**Table: estimated Vickers hardness and longitudinal speed of sound of crystals that contain aluminium**

This table gives calculated values of the estimated Vickers hardness and longitudinal speed of sound for 14 crystals that contain aluminium. All calculations were carried out with PBEsol in GPAW 26.7.0.

```json
[
  {"crystal": "InAlSb2", "structure": "P3m1", "estimated Vickers hardness (GPa)": 3.77, "longitudinal speed of sound (km/s)": 4.029},
  {"crystal": "AlSb", "structure": "Pa-3", "estimated Vickers hardness (GPa)": 4.62, "longitudinal speed of sound (km/s)": 4.481},
  {"crystal": "Al2SbAs", "structure": "P3m1", "estimated Vickers hardness (GPa)": 4.85, "longitudinal speed of sound (km/s)": 5.089},
  {"crystal": "AlInAs2", "structure": "P-4m2", "estimated Vickers hardness (GPa)": 4.89, "longitudinal speed of sound (km/s)": 4.745},
  {"crystal": "Al3SbAs2", "structure": "P3m1", "estimated Vickers hardness (GPa)": 5.27, "longitudinal speed of sound (km/s)": 5.327},
  {"crystal": "AlGa3In2As6", "structure": "C222", "estimated Vickers hardness (GPa)": 5.33, "longitudinal speed of sound (km/s)": 4.680},
  {"crystal": "AlGa3SbAs3", "structure": "Cm", "estimated Vickers hardness (GPa)": 5.71, "longitudinal speed of sound (km/s)": 4.838},
  {"crystal": "GaAlAs2", "structure": "P3m1", "estimated Vickers hardness (GPa)": 5.93, "longitudinal speed of sound (km/s)": 5.277},
  {"crystal": "Al2GaAs3", "structure": "Cm", "estimated Vickers hardness (GPa)": 6.04, "longitudinal speed of sound (km/s)": 5.464},
  {"crystal": "Al2BSbAs2", "structure": "I-4m2", "estimated Vickers hardness (GPa)": 6.04, "longitudinal speed of sound (km/s)": 5.470},
  {"crystal": "Ga3AlAs4", "structure": "P-43m", "estimated Vickers hardness (GPa)": 6.22, "longitudinal speed of sound (km/s)": 5.113},
  {"crystal": "AlP", "structure": "Pa-3", "estimated Vickers hardness (GPa)": 7.46, "longitudinal speed of sound (km/s)": 7.688},
  {"crystal": "Al2PN", "structure": "P3m1", "estimated Vickers hardness (GPa)": 8.30, "longitudinal speed of sound (km/s)": 8.335},
  {"crystal": "AlIn3N4", "structure": "P3m1", "estimated Vickers hardness (GPa)": 9.29, "longitudinal speed of sound (km/s)": 6.083}
]
```

Of the crystals in the table, Al2PN has the highest longitudinal speed of sound (8.335 km/s) and InAlSb2 the lowest longitudinal speed of sound (4.029 km/s). As the longitudinal speed of sound becomes higher, the estimated Vickers hardness mostly becomes higher too, with some exceptions. Al2SbAs and AlGa3In2As6 go against this tendency. The longitudinal speed of sound is higher for Al2SbAs (5.089 km/s) than for AlGa3In2As6 (4.680 km/s), whereas the estimated Vickers hardness of Al2SbAs, 4.85 GPa, is lower than that of AlGa3In2As6, 5.33 GPa. Averaged over the 6 crystals that contain antimony, the longitudinal speed of sound is 4.872 km/s. The remaining crystals average 5.923 km/s.